Exercise: comparing mean nearest-neighbour distance and work function across films with (10-11) faces

The table below lists the mean nearest-neighbour distance and work function of 15 films with (10-11) faces, all calculated with PBEsol in the unnamed code.

\begin{tabular}{lrrrr}
\hline
crystal & crystal structure & film & mean nearest-neighbour distance (Å) & work function (eV) \\
\hline
Ag4Te3(10-11) & R-3m & 3.6 Å & 2.629 & 5.39 \\
AgAu4(10-11) & R-3m & 7.4 Å & 2.797 & 5.07 \\
Ag6Au7(10-11) & R-3m & 9.3 Å & 2.746 & 4.70 \\
HfFe6Ge6(10-11) & P6/mmm & 7.5 Å & 2.433 & 4.65 \\
Zr2TaB6(10-11) & – & 13 Å, Ta at the surface & 2.010 & 4.61 \\
Cu3Ge(10-11) & P6\_3/mmc & 12.2 Å & 2.482 & 4.58 \\
Sn4As3(10-11) & R-3m & 3.5 Å & 2.669 & 4.41 \\
AlGaFe3(10-11) & R-3m & 16.7 Å & 2.422 & 4.38 \\
Ti2Al3B10(10-11) & – & 10 Å, Ti at the surface & 1.899 & 4.31 \\
In3Au2Sn(10-11) & R-3m & 8.0 Å & 2.780 & 4.16 \\
Ta18Al19Ge2(10-11) & – & 13 Å, Ge at the surface & 2.626 & 4.00 \\
Ti3Sn(10-11) & P6\_3/mmc & 6.9 Å & 2.682 & 3.54 \\
TiO(10-11) & P-62m & 7.1 Å & 1.956 & 3.54 \\
BaSi2(10-11) & P6/mmm & 17.3 Å & 2.679 & 3.21 \\
Zr3O2(10-11) & – & 12 Å, Zr at the surface & 2.184 & 2.95 \\
\hline
\end{tabular}

Looking down the mean nearest-neighbour distance column, the largest value belongs to AgAu4(10-11) (2.797 Å) and the smallest to Ti2Al3B10(10-11) (1.899 Å). Knowing the work function of a crystal here tells us little about its mean nearest-neighbour distance. With work functions of 4.70 eV and 4.61 eV, Ag6Au7(10-11) and Zr2TaB6(10-11) are close in work function, but their mean nearest-neighbour distances (2.746 Å and 2.010 Å) are not.